The mean nearest-neighbour distance, density and maximum zone-centre phonon frequency without LO shift of the 8 elemental crystals in the following table are calculated values, obtained with PBE+D3(BJ) as implemented in Quantum ESPRESSO 7.5.

| crystal | mean nearest-neighbour distance (Å) | density (g/cm³) | max. phonon at Γ, no LO shift (cm⁻¹) |
|---|---|---|---|
| C (diamond) | 1.5405 | 3.5 | 1305.8 |
| P (Cmce) | 2.2283 | 2.9 | 461.1 |
| S (P3_221) | 2.0844 | 2.3 | 460.4 |
| Ge (P6_3/mmc) | 2.4618 | 5.2 | 285.4 |
| Se (P3_121) | 2.4422 | 5.4 | 202.8 |
| Se (P3_221) | 2.4425 | 5.4 | 202.8 |
| Sn (P6_3/mmc) | 2.8391 | 5.6 | 188.2 |
| Te (P3_221) | 2.9348 | 6.7 | 125.5 |

There is a general tendency for the mean nearest-neighbour distance to be smaller in crystals whose maximum zone-centre phonon frequency without LO shift is higher. Ge and Se (P3_121) go against this: Ge has the higher maximum zone-centre phonon frequency without LO shift of the two (285.4 cm⁻¹ against 202.8 cm⁻¹), yet its mean nearest-neighbour distance is larger (2.4618 Å against 2.4422 Å).